## Phonon-limited electron mobility at 300 K and density of crystals that contain tellurium

The following table holds calculated values. It gives the phonon-limited electron mobility at 300 K and density for 7 crystals that contain tellurium. The calculations used PBEsol in Quantum ESPRESSO 7.5. For the mobility, the bands were fitted to HSE06 in VASP, and the electron–phonon couplings come from a GGA in Quantum ESPRESSO.

```
crystal             electron mobility at 300 K (cm²/(V s))  density (g/cm³)
ZnTe (zinc blende)                                 1424.63             5.75
Zn2TeS (P3m1)                                       443.93             5.15
BaTe (rock salt)                                     55.50             5.24
ZnBeTeSe (R3m)                                      828.48             5.26
CdTe (zinc blende)                                 1282.59             5.80
Zn2TeS (P-4m2)                                      524.73             5.17
Zn2TeS (R3m)                                        490.63             5.15
```

ZnTe has the highest phonon-limited electron mobility at 300 K in the table, at 1424.63 cm²/(V s). BaTe has the lowest, at 55.50 cm²/(V s). As a rule, a higher density goes with a higher phonon-limited electron mobility at 300 K in this table. BaTe and Zn2TeS (R3m) form an exception. BaTe has the higher density of the two, with 5.24 g/cm³ against 5.15 g/cm³. Its phonon-limited electron mobility at 300 K, however, is lower, with 55.50 cm²/(V s) against 490.63 cm²/(V s). Consider the 3 crystals that contain sulfur. Their phonon-limited electron mobility at 300 K has a mean of 486.43 cm²/(V s). The other crystals have a mean phonon-limited electron mobility at 300 K of 897.80 cm²/(V s). The density is almost equal for BaTe (5.24 g/cm³) and ZnBeTeSe (5.26 g/cm³). The phonon-limited electron mobility at 300 K is not. It is 55.50 cm²/(V s) for BaTe and 828.48 cm²/(V s) for ZnBeTeSe.